For 6 crystals that contain indium, the effective hole mass and minimum direct gap were calculated with RPBE in Quantum ESPRESSO and collected in the table below. Relaxed structures were taken from prior PBE calculations. No calculation was needed for the mean atomic mass, which followed from the formula.

| crystal | structure | mean atomic mass (u) | hole mass (mₑ) | minimum direct gap (eV) |
|---|---|---|---|---|
| Al3InAs4 | P-43m | 62 | 0.196 | 1.2 |
| Ga3InP4 | R3m | 56 | 0.224 | 1.0 |
| ScInN2 | R-3m | 47 | 0.427 | 2.4 |
| InPS4 | I-4 | 46 | 0.975 | 2.5 |
| AlGaIn2O6 | Cm | 42 | 3.150 | 1.5 |
| AlGa2InO6 | Cm | 38 | 3.087 | 2.3 |

AlGaIn2O6 came out with the largest effective hole mass (3.150 mₑ), while Al3InAs4 had the smallest (0.196 mₑ). Where the mean atomic mass was higher, the effective hole mass was mostly smaller. AlGaIn2O6 and AlGa2InO6 did not fit this. The mean atomic mass of AlGaIn2O6 was higher (42 u against 38 u), but its effective hole mass, 3.150 mₑ, was larger than the 3.087 mₑ of AlGa2InO6.